**Films with (11-20) faces: electron affinity, ionisation energy and minimum direct gap**

The table below lists the electron affinity, ionisation energy and minimum direct gap of 6 films with (11-20) faces, calculated with PBE in GPAW. Structural relaxation was done beforehand, with PBEsol.

| crystal | crystal structure | film | electron affinity (eV) | ionisation energy (eV) | minimum direct gap (eV) |
|---|---|---|---|---|---|
| LiNbO3(11-20) | R-3 | 10.4 Å | 3.32 | 7.06 | 3.80 |
| Cd2TeSe(11-20) | P3m1 | 8.9 Å | 3.99 | 5.56 | 1.56 |
| Cd3TeSe2(11-20) | P3m1 | 4.4 Å | 3.37 | 5.52 | 2.15 |
| GaIn2N3(11-20) | P3m1 | 6.8 Å | 4.53 | 5.31 | 0.88 |
| Ga2SbP(11-20) | P3m1 | 6.1 Å | 4.53 | 4.88 | 0.83 |
| NaBiSeS(11-20) | R3m | 4.1 Å | 2.69 | 4.81 | 2.35 |

The minimum direct gap ranges from 0.83 eV for Ga2SbP(11-20) to 3.80 eV for LiNbO3(11-20). There is a general tendency for the electron affinity to fall as the minimum direct gap rises: a larger minimum direct gap mostly goes with a smaller electron affinity. Compare LiNbO3(11-20) with NaBiSeS(11-20): LiNbO3(11-20) has the larger minimum direct gap (3.80 eV against 2.35 eV) but the larger electron affinity (3.32 eV against 2.69 eV).